## Summary of band gaps across crystals that contain oxygen

For 10 crystals that contain oxygen, the table lists band gaps. These are calculated values, obtained with PBE in VASP 6.6.1. For the geometries, I used structures that had been relaxed with PBEsol beforehand. I worked out the mean atomic mass from each formula, so it isn't a product of the calculations.

| crystal | structure | mean atomic mass (u) | band gap (eV) |
|---|---|---|---|
| HfSi3O8 | Pmmm | 33 | 1.72 |
| Ca2In2O5 | I4/mmm | 43 | 0.00 |
| TiWO5 | Pmn2_1 | 45 | 0.86 |
| LiTaO3 | R3c | 47 | 3.83 |
| ZrTiSn2O6 | P4mm | 47 | 1.53 |
| Zr2HfNbO8 | Pmm2 | 48 | 0.00 |
| Sr2HfNbO6 | P4/mmm | 54 | 0.00 |
| NbO | Pm-3m | 54 | 0.00 |
| NbW3O8 | Cm | 64 | 0.00 |
| Ba2LaTaO6 | Pmm2 | 69 | 3.08 |

Comparing mean atomic mass with band gap across these crystals, I find no recognisable pattern. If you take the 4 crystals that contain niobium, their mean band gap comes to 0.00 eV, against 1.84 eV for the remainder.

Whether all of these crystals can be made is not something calculations like these can settle. Some of them exist only on paper.